This page lists the maximum gap near the Fermi level, change in volume per atom and distance to the site's neighbours of 9 point defects in crystals that contain silicon. I calculated all values with PBE in VASP 6.6.1.

| crystal | crystal structure | defect | max. gap near the Fermi level (eV) | change in volume (%) | mean distance to neighbours (Å) |
|---|---|---|---|---|---|
| Si3N4 | Fd-3m | 16.7% Ce | 1.59 | 16.482 | 2.08 |
| HfSiC2 | P3m1 | 16.7% P | 0.42 | 9.178 | 2.35 |
| Si3GeO8 | C2/m | 12.5% F | 1.77 | 8.069 | 1.99 |
| SiO2 | P3_221 | 16.7% Al | 5.07 | 7.139 | 1.74 |
| Si3Ge3N8 | P-6 | 16.7% Sb | 1.78 | 3.318 | 2.06 |
| Si | diamond | 1.85% Al | 0.52 | 0.566 | 2.43 |
| Si5Ge | Imm2 | Ga-doped, cell of 30 atoms | 0.55 | 0.513 | 2.43 |
| HfSiO4 | I4_1/amd | 25% Nb | 3.07 | −0.151 | 2.19 |
| SiC | zinc blende | B-doped, cell of 54 atoms | 1.34 | −1.202 | 1.77 |

On the whole, maximum gap near the Fermi level falls as distance to the site's neighbours rises in this table, with some exceptions. HfSiO4 with 25% Nb does not fit the trend. Compared with B-doped SiC, its distance to the site's neighbours is larger (2.19 Å against 1.77 Å), while its maximum gap near the Fermi level is larger (3.07 eV against 1.34 eV).